For 6 crystals that contain platinum, the table gives the band gap and effective electron mass as calculated with r2SCAN. The calculations were run in GPAW. These values were computed on structures that had already been relaxed with PBEsol. The mean atomic mass in the table is not a result of the calculations. It follows directly from the formula.

| crystal | structure | band gap (eV) | mean atomic mass (u) | electron mass (mₑ) |
|---|---|---|---|---|
| PtAs2 | Pa-3 | 0.4 | 114.97 | 0.1 |
| PtAsN | P2_13 | 0.9 | 94.67 | 0.3 |
| PtSn3S8 | R-3m | 1.2 | 67.31 | 0.5 |
| Rb2Pt3S4 | Fmmm | 1.6 | 98.27 | 0.8 |
| PtN2 | Pa-3 | 1.7 | 74.36 | 0.6 |
| Sr2PtTeO6 | C2/m | 2.5 | 59.39 | 0.8 |

There is a general tendency for the effective electron mass and the band gap to rise together, though not in every case. Compare Rb2Pt3S4 and PtN2: the effective electron mass is larger for Rb2Pt3S4 (0.8 mₑ, against 0.6 mₑ), but the band gap is smaller (1.6 eV, against 1.7 eV).